**Worked example with crystals that contain tin: mean nearest-neighbour distance and density**

In this example, UPET 0.3.1 and PET-OMAD-S+D3(BJ) were used to calculate the mean nearest-neighbour distance and density for 13 crystals that contain tin, and the results are collected in the table below. The column with the mean atomic mass is worked out from the formula and is not an output of the calculations.

```
crystal             mean nearest-neighbour distance (Å)  density (g/cm³)  mean atomic mass (u)
GeSnO4 (I-4m2)                                   1.9167             5.90                  42.6
Si3SnO8 (C2/m)                                   1.8008             5.25                  27.6
Ba3SnS5 (I4/mcm)                                 2.6881             4.84                  76.8
Hf2GeSnO8 (Immm)                                 1.9618             8.18                  56.4
GeSnO4 (Cmmm)                                    1.9194             6.65                  42.6
Sr2TiSnO6 (P4/mmm)                               2.1132             5.89                  43.8
SrSnO3 (Imma)                                    2.1292             6.51                  50.9
GeSn3O8 (R-3)                                    1.9656             7.45                  46.4
SiGe4Sn3 (P3m1)                                  2.5009             5.42                  84.3
TiSnO4 (Cmmm)                                    1.9685             5.75                  38.4
Cs2SnPbI6 (Pmc2_1)                               3.2190             5.66                 135.3
GeSn3O8 (P312)                                   1.8488             3.61                  46.4
Mg6SnTe3S4 (Immm)                                2.6237             4.38                  55.4
```

One trend stands out: when the mean nearest-neighbour distance is larger, the mean atomic mass is in most cases higher too. Not every pair follows it. Compare TiSnO4 and GeSn3O8 (P312): the mean nearest-neighbour distance of TiSnO4 is 1.9685 Å, that of GeSn3O8 (P312) is 1.8488 Å, but for the mean atomic mass we find 38.4 u for TiSnO4 and 46.4 u for GeSn3O8 (P312), so the mean atomic mass of TiSnO4 is lower. The largest mean nearest-neighbour distance belongs to Cs2SnPbI6, at 3.2190 Å. At the other end sits Si3SnO8, whose mean nearest-neighbour distance of 1.8008 Å is the smallest in the table.